### Results for crystals of space group C2 that contain phosphorus: effective hole mass and density

Listed here are effective hole mass and density for 14 crystals of space group C2 that contain phosphorus. The values were obtained from calculations with PBE in VASP.

\begin{tabular}{lrr}
\hline
crystal & hole mass (mₑ) & density (g/cm³) \\
\hline
Au2AsPO8 & 2.472 & 5.45 \\
Cd4P6ICl & 0.516 & 4.59 \\
Al2GaIn3As4P2 & 0.105 & 4.52 \\
Ga4P3F3 & 0.348 & 4.03 \\
AlGa3In2P6 & 0.204 & 4.00 \\
Al5In3As2P6 & 0.248 & 3.61 \\
Al5Sb2AsP2 & 0.264 & 3.46 \\
Al6Sb2AsP3 & 0.279 & 3.29 \\
Al5Sb2P3 & 0.331 & 3.24 \\
Al7As4P3 & 0.284 & 3.09 \\
Al7InAs2P6 & 0.309 & 3.00 \\
Al2AsP & 0.287 & 3.00 \\
Mg2SiSnP4 & 0.339 & 2.85 \\
NaGaP2S7 & 2.431 & 2.25 \\
\hline
\end{tabular}

The effective hole mass is largest for Au2AsPO8 and smallest for Al2GaIn3As4P2, with values of 2.472 mₑ and 0.105 mₑ respectively. The density and the effective hole mass do not appear to be related in any clear way here.